## Log entry, crystals with the Heusler structure: Fermi velocity, lattice parameter a and density

Below are calculated Fermi velocity, lattice parameter a and density for 12 crystals with the Heusler structure. The method throughout is PBEsol, and the code is Quantum ESPRESSO 7.5. Keep in mind that the mean atomic mass is fixed by the formula and is not an output of the calculations.

| crystal | mean Fermi velocity (×10⁵ m/s) | a (Å) | mean atomic mass (u) | density (g/cm³) |
|---|---|---|---|---|
| VMn2Si | 2.45 | 5.599 | 47.2 | 7.15 |
| MnAlFe2 | 1.20 | 5.602 | 48.4 | 7.32 |
| VNi2Si | 2.85 | 5.640 | 49.1 | 7.27 |
| TiNi2Cu | 3.32 | 5.724 | 57.2 | 8.10 |
| AlNiRu2 | 2.77 | 5.861 | 72.0 | 9.50 |
| TiNi2Sb | 3.93 | 6.048 | 71.8 | 8.62 |
| LiGa2Pt | 10.75 | 6.083 | 85.4 | 10.08 |
| CuAgPd2 | 3.16 | 6.132 | 96.1 | 11.07 |
| HfNi2Sb | 6.42 | 6.216 | 104.4 | 11.55 |
| ZrNi2Sb | 5.99 | 6.237 | 82.6 | 9.05 |
| MnAg2Sn | 7.24 | 6.552 | 97.3 | 9.19 |
| NaLi2Pb | 6.50 | 6.949 | 61.0 | 4.83 |

On the whole, the Fermi velocity goes up as the lattice parameter a goes up. Expect some exceptions. For ZrNi2Sb and LiGa2Pt the rule breaks down. The lattice parameter a is 6.237 Å for ZrNi2Sb and 6.083 Å for LiGa2Pt, while the Fermi velocity is 5.99 ×10⁵ m/s for ZrNi2Sb and 10.75 ×10⁵ m/s for LiGa2Pt, so the Fermi velocity of ZrNi2Sb is lower.